Calculated ionisation energy and band gap of films that contain aluminium

Below are 8 films that contain aluminium with their ionisation energy and band gap. Each value was computed in GPAW 26.7.0 at the HSE06@PBE level. Geometry relaxation was done separately, using PBE.

<table>
<tr><th>crystal</th><th>crystal structure</th><th>film</th><th>ionisation energy (eV)</th><th>band gap (eV)</th></tr>
<tr><td>Al2O3(100)</td><td>C2/m</td><td>17.4 Å</td><td>8.208</td><td>6.042</td></tr>
<tr><td>Al3InO6(100)</td><td>–</td><td>12 Å, In at the surface</td><td>7.743</td><td>4.638</td></tr>
<tr><td>LiAlS2(11-20)</td><td>R3m</td><td>5.7 Å</td><td>6.873</td><td>3.107</td></tr>
<tr><td>AlAgO2(11-20)</td><td>R-3m</td><td>8.7 Å</td><td>6.341</td><td>2.667</td></tr>
<tr><td>Al4GaAsP4(010)</td><td>Cm</td><td>5.9 Å</td><td>5.981</td><td>1.152</td></tr>
<tr><td>Al3Ga2Sb5(010)</td><td>Cm</td><td>4.4 Å</td><td>5.344</td><td>1.772</td></tr>
<tr><td>Al2InSb3(11-20)</td><td>P3m1</td><td>6.7 Å</td><td>5.123</td><td>0.657</td></tr>
<tr><td>AlBAs2(11-20)</td><td>R3m</td><td>16.7 Å</td><td>5.010</td><td>0.931</td></tr>
</table>

A larger band gap usually goes with a higher ionisation energy in this table. Al3Ga2Sb5(010) goes against this. Its band gap is larger than that of Al4GaAsP4(010) (1.772 eV against 1.152 eV). Yet its ionisation energy is lower (5.344 eV against 5.981 eV). Among the 3 crystals that contain oxygen, the mean ionisation energy is 7.431 eV. Among the others it is 5.666 eV. Of all entries, Al2O3(100) shows the highest ionisation energy, 8.208 eV. At the other end is AlBAs2(11-20), with 5.010 eV.